Mean nearest-neighbour distance and estimated Vickers hardness for a set of crystals that contain germanium

We calculated the mean nearest-neighbour distance and estimated Vickers hardness of 7 crystals that contain germanium with SevenNet-l3i5, using SevenNet. The results are collected in the table.

```
crystal	structure	mean nearest-neighbour distance (Å)	estimated Vickers hardness (GPa)
Si7Ge	Pmm2	2.3756	6.96
Si3Ge3N8	R3	1.7752	17.86
Si11Ge	P3m1	2.3716	7.08
Si5Ge2SnC4	Cm	2.0236	8.20
SiGe5N8	R-3m	1.9295	22.89
Si6GeSn5	P31m	2.5562	3.98
Si5Ge6Sn	P3m1	2.4459	4.50
```

The mean nearest-neighbour distance ranges from 1.7752 Å for Si3Ge3N8 to 2.5562 Å for Si6GeSn5. Crystals with a larger mean nearest-neighbour distance mostly have a lower estimated Vickers hardness. One exception is SiGe5N8. Its mean nearest-neighbour distance is larger than that of Si3Ge3N8 (1.9295 Å against 1.7752 Å), and still its estimated Vickers hardness, at 22.89 GPa, is higher than that of Si3Ge3N8, at 17.86 GPa.